Calculated effective electron mass, mean nearest-neighbour distance and density of crystals of space group R3

The effective electron mass, mean nearest-neighbour distance and density of 12 crystals of space group R3 were computed with PBEsol in the unnamed code. The table collects the results. The mean atomic mass needs no calculation. It follows from the formula.

| crystal | electron mass (mₑ) | mean nearest-neighbour distance (Å) | mean atomic mass (u) | density (g/cm³) |
|---|---|---|---|---|
| LiTa2AgSe6 | 0.393 | 2.4837 | 95 | 7.2 |
| Li2TaNbSe6 | 0.359 | 2.4807 | 76 | 5.9 |
| AlIn3S6 | 0.105 | 2.4638 | 56 | 4.5 |
| AlGa4InP6 | 0.147 | 2.3698 | 51 | 4.0 |
| Lu4Y2O9 | 0.441 | 2.2146 | 68 | 8.9 |
| YSc2InO6 | 0.530 | 2.1041 | 39 | 5.2 |
| LiSn2BiO6 | 0.962 | 2.0929 | 55 | 7.3 |
| Lu3GaO6 | 0.360 | 2.0695 | 69 | 9.3 |
| ScGaIn2O6 | 0.285 | 2.0243 | 44 | 6.3 |
| Lu3Ga4InO12 | 0.288 | 2.0104 | 56 | 7.8 |
| AlGa3O6 | 0.273 | 1.9071 | 33 | 5.9 |
| ZnCdSi2O6 | 0.318 | 1.8388 | 33 | 5.6 |

- The mean nearest-neighbour distance ranges from 1.8388 Å for ZnCdSi2O6 to 2.4837 Å for LiTa2AgSe6.
- Where the mean nearest-neighbour distance is larger, the mean atomic mass is usually higher too.
- Compare AlGa4InP6 and Lu3GaO6. The mean nearest-neighbour distance is 2.3698 Å for AlGa4InP6 and 2.0695 Å for Lu3GaO6. The mean atomic mass of AlGa4InP6, 51 u, is nevertheless lower than that of Lu3GaO6, 69 u.
- YSc2InO6 and Lu3Ga4InO12 are also an exception. YSc2InO6 has the larger mean nearest-neighbour distance (2.1041 Å against 2.0104 Å), yet its mean atomic mass is lower (39 u against 56 u).